# Crystals of space group I-4m2 and their calculated effective hole mass and band gap

In the table below are the effective hole mass and band gap of 6 crystals of space group I-4m2. These values were not taken from elsewhere but calculated by us with r2SCAN in the unnamed code. The column for mean atomic mass is derived from the formulas alone and required no calculation.

```
crystal      hole mass (mₑ)  mean atomic mass (u)  band gap (eV)
MgHg4S5                0.17                 98.70           0.38
Zn3Hg2SeS4             0.28                 80.45           0.71
MgZn2Hg2Te5            0.19                119.42           0.73
La3Ti2N3O4             0.63                 51.54           1.39
Al2In3P5               0.27                 55.33           1.66
AlGa2N3                0.52                 34.74           2.93
```

The table suggests that a larger band gap goes, more often than not, with a lower mean atomic mass. This tendency does not hold everywhere. MgZn2Hg2Te5 has a larger band gap than MgHg4S5 (0.73 eV against 0.38 eV), yet its mean atomic mass of 119.42 u is higher than the 98.70 u of MgHg4S5.